**Computed volume per atom and density, crystals that contain oxygen**

For 13 crystals that contain oxygen, the volume per atom and density below were calculated with vdW-DF-cx in VASP 6.6.1. The formula alone fixes the mean atomic mass, so it is not a result of the calculations.

| crystal | volume per atom (Å³) | density (g/cm³) | mean atomic mass (u) |
|---|---|---|---|
| CoO (WC type) | 9.0 | 6.91 | 37 |
| Ca3PbO (Pm-3m) | 22.2 | 5.13 | 69 |
| FeO (rock salt) | 9.7 | 6.17 | 36 |
| NiO (rock salt) | 8.8 | 7.05 | 37 |
| TiO (WC type) | 9.5 | 5.58 | 32 |
| BaO2 (I4/mmm) | 16.6 | 5.65 | 56 |
| BPO4 (I-4) | 10.5 | 2.80 | 18 |
| SiO2 (P6_422) | 13.9 | 2.40 | 20 |
| RhO2 (fluorite) | 9.6 | 7.81 | 45 |
| TiO (P4/mmm) | 15.9 | 3.34 | 32 |
| KNbO3 (cubic perovskite) | 12.7 | 4.69 | 36 |
| TiO2 (P4_2/mnm) | 10.4 | 4.25 | 27 |
| SnO2 (rutile) | 12.3 | 6.80 | 50 |

- Crystals with a higher mean atomic mass mostly have a higher density.
- The tendency does not hold for Ca3PbO against CoO. With a mean atomic mass of 69 u against 37 u, Ca3PbO still has a density of 5.13 g/cm³, which is lower than the 6.91 g/cm³ of CoO.
- Although Ca3PbO has heavier atoms than CoO, its volume per atom is 22.2 Å³ against 9.0 Å³. As density is mean atomic mass over volume per atom, this makes Ca3PbO the less dense.
- RhO2 has the highest density in the table, 7.81 g/cm³. SiO2 has the lowest density, 2.40 g/cm³.